Density, formation energy, effective hole mass and minimum direct gap of crystals of three elements

All density, formation energy, effective hole mass and minimum direct gap values in the following table come from PBEsol calculations in VASP. The table covers 12 crystals of three elements.

| crystal | structure | density (g/cm³) | formation energy (eV/atom) | hole mass (mₑ) | minimum direct gap (eV) |
|---|---|---|---|---|---|
| Zn5HgTe6 | P3m1 | 6.2 | −0.34 | 0.18 | 0.5 |
| In2CdSe4 | P-42m | 5.5 | −0.53 | 0.74 | 0.9 |
| Lu2H2C | I-4m2 | 6.3 | −0.17 | 0.47 | 1.4 |
| Sr3PbO4 | Pm-3m | 6.5 | −2.41 | 0.16 | 1.5 |
| Ta3B3N8 | P-6 | 7.3 | −0.67 | 1.22 | 1.6 |
| TiAg4S4 | I-42m | 5.4 | −0.48 | 1.22 | 1.7 |
| Cs2NiF6 | Fm-3m | 4.2 | −2.25 | 4.26 | 1.8 |
| MgZnO2 | I-42d | 4.3 | −2.09 | 0.97 | 1.9 |
| Ta8Ag2O21 | C2/m | 9.5 | −2.63 | 2.72 | 2.3 |
| SnSiO4 | I-4m2 | 5.2 | −2.08 | 2.79 | 2.7 |
| Ge2OF2 | P4_2/nmc | 4.4 | −1.67 | 0.86 | 2.7 |
| K2TeCl6 | P2_1/c | 2.6 | −1.32 | 2.64 | 2.9 |

No crystal in the table has an effective hole mass above that of Cs2NiF6 (4.26 mₑ) or below that of Sr3PbO4 (0.16 mₑ). A larger effective hole mass tends to come with a larger minimum direct gap here, although the pattern is not strict. Compare Cs2NiF6 with Ge2OF2: with effective hole mass values of 4.26 mₑ and 0.86 mₑ, the effective hole mass of Cs2NiF6 is larger. Its minimum direct gap, however, is smaller, at 1.8 eV against 2.7 eV. I also find an exception in In2CdSe4 and Sr3PbO4. With a larger effective hole mass than Sr3PbO4 (0.74 mₑ versus 0.16 mₑ), In2CdSe4 still has a smaller minimum direct gap, 0.9 eV versus 1.5 eV.